Each row is one of 16 crystals of two elements, with its calculated formation energy and volume per atom. The method was RPBE, and the program was GPAW.

```json
[
  {"crystal": "MoGe2 (Pnma)", "formation energy (eV/atom)": -0.14, "volume per atom (Å³)": 16.3},
  {"crystal": "SiC (zinc blende)", "formation energy (eV/atom)": -0.24, "volume per atom (Å³)": 10.7},
  {"crystal": "LiAl2 (fluorite)", "formation energy (eV/atom)": 0.20, "volume per atom (Å³)": 18.4},
  {"crystal": "Si3Sn (P3m1)", "formation energy (eV/atom)": 0.15, "volume per atom (Å³)": 24.5},
  {"crystal": "IrMo (WC type)", "formation energy (eV/atom)": -0.20, "volume per atom (Å³)": 15.1},
  {"crystal": "Ta3Fe (Fm-3m)", "formation energy (eV/atom)": 0.04, "volume per atom (Å³)": 16.5},
  {"crystal": "GaP (Pa-3)", "formation energy (eV/atom)": -0.23, "volume per atom (Å³)": 20.0},
  {"crystal": "SiC (WC type)", "formation energy (eV/atom)": 1.06, "volume per atom (Å³)": 9.3},
  {"crystal": "Al2Au (antifluorite)", "formation energy (eV/atom)": -0.42, "volume per atom (Å³)": 19.0},
  {"crystal": "InP (rock salt)", "formation energy (eV/atom)": 0.02, "volume per atom (Å³)": 21.7},
  {"crystal": "InP (wurtzite)", "formation energy (eV/atom)": -0.26, "volume per atom (Å³)": 27.1},
  {"crystal": "ZnTe (wurtzite)", "formation energy (eV/atom)": -0.50, "volume per atom (Å³)": 30.5},
  {"crystal": "LiSi2 (CdI2 type)", "formation energy (eV/atom)": 0.06, "volume per atom (Å³)": 19.1},
  {"crystal": "AlN (zinc blende)", "formation energy (eV/atom)": -1.16, "volume per atom (Å³)": 10.9},
  {"crystal": "TaC (zinc blende)", "formation energy (eV/atom)": -0.15, "volume per atom (Å³)": 14.3},
  {"crystal": "IrMo (P-3m1)", "formation energy (eV/atom)": 0.10, "volume per atom (Å³)": 15.4}
]
```

The volume per atom of ZnTe is the largest here, at 30.5 Å³. That of SiC (WC type) is the smallest, at 9.3 Å³. Across these rows, volume per atom and formation energy vary without a clear pattern. Of the crystals, 3 contain carbon. Their mean volume per atom is 11.4 Å³, against 19.6 Å³ for the others.